Computed mean nearest-neighbour distance and surface energy for a set of films with (11-20) faces

For 13 films with (11-20) faces, the mean nearest-neighbour distance and surface energy listed here were calculated with SevenNet-0, using SevenNet 0.13.0.

```
crystal,crystal structure,film,mean nearest-neighbour distance (Å),surface energy (J/m²)
MgSnSb2(11-20),R3m,6.9 Å,2.798,0.34
GaInSb2(11-20),P3m1,4.5 Å,2.697,0.26
Ba2AuPtAs2(11-20),P-6m2,4.5 Å,2.687,0.50
MgHgSe2(11-20),R3m,10.7 Å,2.591,0.30
LuZnCuAs2(11-20),P3m1,8.1 Å,2.522,0.75
TiAl2CoNi2(11-20),P3m1,6.2 Å,2.438,1.54
Al5As3P2(11-20),R3m,6.0 Å,2.382,0.68
AlGa3AsP3(11-20),R3m,3.9 Å,2.340,0.55
TaNb3N4(11-20),P-6m2,7.4 Å,2.131,1.54
TiNbCN(11-20),R3m,4.6 Å,2.098,2.61
AlGaPN(11-20),P3m1,10.6 Å,1.992,0.38
AlGaIn2N4(11-20),P3m1,6.7 Å,1.957,1.16
TiSiC2(11-20),P6_3mc,6.4 Å,1.869,2.34
```

Of the crystals listed, TiNbCN(11-20) has the highest surface energy, 2.61 J/m², and GaInSb2(11-20) the lowest, 0.26 J/m². Where the mean nearest-neighbour distance is larger, the surface energy is usually lower. For TiAl2CoNi2(11-20), the mean nearest-neighbour distance of 2.438 Å exceeds the 1.992 Å of AlGaPN(11-20), yet its surface energy is higher, 1.54 J/m² against 0.38 J/m², contrary to the trend. On average, the surface energy is 2.16 J/m² for the 3 crystals that contain titanium, against 0.65 J/m² for the rest.